### Table of gap between filled and empty levels, maximum shift of a host atom and outward shift of the neighbours for point defects in crystals that contain nitrogen

For this table I ran VASP with PBE on 9 point defects in crystals that contain nitrogen and took their gap between filled and empty levels, maximum shift of a host atom and outward shift of the neighbours from the output.

| crystal | crystal structure | defect | gap between filled and empty levels (eV) | max. shift of a host atom (Å) | mean outward shift of neighbours (Å) |
|---|---|---|---|---|---|
| Sc3InN4 | Fmmm | N vacancy (site 1 of 3), cell of 31 atoms | 0.000 | 0.14 | 0.0 |
| Sc2AlN3 | Immm | N vacancy (site 1 of 2), cell of 29 atoms | 0.000 | 0.13 | 0.1 |
| AlN | zinc blende | Al-on-N antisite, cell of 32 atoms | 0.000 | 0.40 | 0.4 |
| SiGe3Sn2N8 | C2 | Ge vacancy (site 1 of 2), cell of 27 atoms | 0.015 | 0.29 | 0.0 |
| Al5GaN6 | Cm | Al vacancy (site 2 of 5), cell of 35 atoms | 0.215 | 0.22 | 0.2 |
| Sc2Al2InN5 | R3m | Sc-on-In antisite, cell of 40 atoms | 1.200 | 0.06 | 0.0 |
| ScAlGaN3 | P3m1 | Ga-on-Al antisite, cell of 24 atoms | 1.325 | 0.04 | 0.0 |
| Al3GaIn2N6 | Cm | Ga-on-Al antisite (site 3 of 3), cell of 36 atoms | 1.464 | 0.07 | 0.1 |
| GaAl3N4 | Pm | Al-on-Ga antisite, cell of 32 atoms | 3.496 | 0.06 | -0.1 |

There is a loose tendency for crystals with a larger maximum shift of a host atom to have a smaller gap between filled and empty levels. One case that goes against this is the Ge vacancy in SiGe3Sn2N8 and the N vacancy in Sc3InN4: the Ge vacancy in SiGe3Sn2N8 has the larger maximum shift of a host atom of the two (0.29 Å against 0.14 Å), yet its gap between filled and empty levels of 0.015 eV is larger than the 0.000 eV of the N vacancy in Sc3InN4. The same happens with the Al vacancy in Al5GaN6 and the N vacancy in Sc2AlN3. The maximum shift of a host atom is 0.22 Å for the Al vacancy in Al5GaN6 and 0.13 Å for the N vacancy in Sc2AlN3, so the maximum shift of a host atom of the Al vacancy in Al5GaN6 is larger, and still the gap between filled and empty levels of the Al vacancy in Al5GaN6 (0.215 eV) is larger than that of the N vacancy in Sc2AlN3 (0.000 eV).